## Computed band gap, density and mean nearest-neighbour distance of selected crystals that contain cadmium

The data set contains 9 crystals that contain cadmium. For each, the band gap, density and mean nearest-neighbour distance were calculated with PBE, using VASP 6.6.1.

| crystal | structure | band gap (eV) | density (g/cm³) | mean nearest-neighbour distance (Å) |
|---|---|---|---|---|
| Cd4TeSe3 | Amm2 | 0.24 | 5.39 | 2.707 |
| MgCd3HgTe5 | R3m | 0.31 | 5.54 | 2.852 |
| Cd4Cu7Ag | Amm2 | 0.00 | 8.88 | 2.639 |
| Cd3PbSe4 | Pm-3m | 0.00 | 7.07 | 2.935 |
| Cd2HgSe3 | P3m1 | 0.00 | 6.07 | 2.694 |
| MgCd2O3 | Imm2 | 0.54 | 5.39 | 2.071 |
| BaCd3Se4 | Pm-3m | 0.00 | 5.87 | 3.035 |
| Mg7CdO8 | P2/m | 2.96 | 4.20 | 2.130 |
| MgCd3S4 | Pm-3m | 0.22 | 5.04 | 2.723 |

A larger band gap goes, for most of the crystals, with a lower density. One case that departs from this is MgCd3HgTe5, whose band gap of 0.31 eV exceeds the 0.22 eV of MgCd3S4, while its density of 5.54 g/cm³ is higher than the 5.04 g/cm³ of MgCd3S4. Measured band gaps are usually larger than those obtained with PBE. Densities calculated with PBE are usually slightly too low, because the volumes it gives are slightly larger than measured.